Density of states near the Fermi level and outward shift of the neighbours of point defects in crystals that contain aluminium

We ran PBEsol calculations in Quantum ESPRESSO for 11 point defects in crystals that contain aluminium. The table shows the resulting density of states near the Fermi level and outward shift of the neighbours.

```
crystal    crystal structure                                                                 defect  DOS within 0.4 eV of the Fermi level (states/eV per atom)  mean outward shift of neighbours (Å)
AlCu                  P4/mmm  Al vacancy, +1.5% biaxial strain in the (001) plane, cell of 31 atoms                                                       0.28                                 −0.05
TaNbAl6                 C2/m      Ta-on-Al antisite (next to 8 Al, 2 Nb and 2 Ta), cell of 24 atoms                                                       0.29                                  0.02
AlCu3                   Pmmn                                           Al vacancy, cell of 31 atoms                                                       0.31                                 −0.03
TiNb2AlC2               P3m1                      Al-on-Ti antisite (6-fold site), cell of 48 atoms                                                       0.35                                 −0.01
AlIr               CsCl type                                    Ir-on-Al antisite, cell of 32 atoms                                                       0.36                                  0.05
Al3CoNiIr               P4mm                                    Ir-on-Co antisite, cell of 24 atoms                                                       0.39                                  0.03
VAlFe2               Heusler                                     V-on-Fe antisite, cell of 32 atoms                                                       0.41                                  0.04
Ti2AlC              P6_3/mmc                                           Al vacancy, cell of 31 atoms                                                       0.50                                  0.01
Zr2AlC              P6_3/mmc                                           Zr vacancy, cell of 31 atoms                                                       0.53                                  0.13
NbAlCuRu                Pmmm                                           Cu vacancy, cell of 31 atoms                                                       0.57                                 −0.06
AlFe3Co2              P4/mmm                             Fe vacancy (8-fold site), cell of 23 atoms                                                       0.80                                 −0.03
```

The outward shift of the neighbours does not follow the density of states near the Fermi level in any obvious way. Of all entries, the Zr vacancy in Zr2AlC has the largest outward shift of the neighbours, 0.13 Å. The Cu vacancy in NbAlCuRu has the smallest one, −0.06 Å. The 3 crystals that contain copper have a mean outward shift of the neighbours of −0.05 Å. The others average 0.03 Å.